**Calculated band gaps for crystals of space group P4/mmm that contain oxygen**

For 9 crystals of space group P4/mmm that contain oxygen we calculated the band gaps with vdW-DF in SIESTA, and the table collects the results. The crystal structures were relaxed beforehand with r2SCAN, and these calculations start from those structures. We didn't compute the mean atomic mass. It is set by the formula of each crystal.

```
crystal     band gap (eV)  mean atomic mass (u)
Sr2TiNbO6           0.000                    41
SrTi2PbO6           1.929                    49
Ba2TiNbO6           0.000                    51
CsLaSn2O6           0.924                    61
Ba3Zr2HfO9          3.272                    61
Ba3HfSn2O9          1.446                    65
Ba3HfPb2O9          0.000                    77
CsLaPb2O6           0.000                    78
BaHf2PbO6           3.569                    80
```

Knowing the mean atomic mass of a crystal here doesn't let you guess its band gap. There is no clear pattern between them. The 4 crystals that contain hafnium have a mean band gap of 2.072 eV. For the rest, the mean is 0.571 eV.